### Table of work function and density of states near the Fermi level for films with (10-11) faces

Here I collect 6 films with (10-11) faces and give their work function and density of states near the Fermi level, each calculated with LDA using CP2K. The geometries were fixed in advance by a relaxation with r2SCAN, and these calculations used them as they were.

```
crystal      crystal structure    film  work function (eV)  DOS within 0.2 eV of the Fermi level (states/eV per atom)
Ti(10-11)               P6/mmm  15.9 Å                3.90                                                       1.34
TiB2(10-11)             P6/mmm   8.1 Å                4.90                                                       0.26
VB2(10-11)              P6/mmm   3.9 Å                5.29                                                       0.35
Ag(10-11)                 R-3m   7.4 Å                4.90                                                       0.28
ZrO(10-11)               P-62m  10.4 Å                3.51                                                       0.29
MoB2(10-11)             P6/mmm   4.1 Å                5.40                                                       0.57
```

I find the highest density of states near the Fermi level for Ti(10-11), 1.34 states/eV per atom, and the lowest for TiB2(10-11), 0.26 states/eV per atom. The work function and the density of states near the Fermi level do not appear to be related in any clear way here.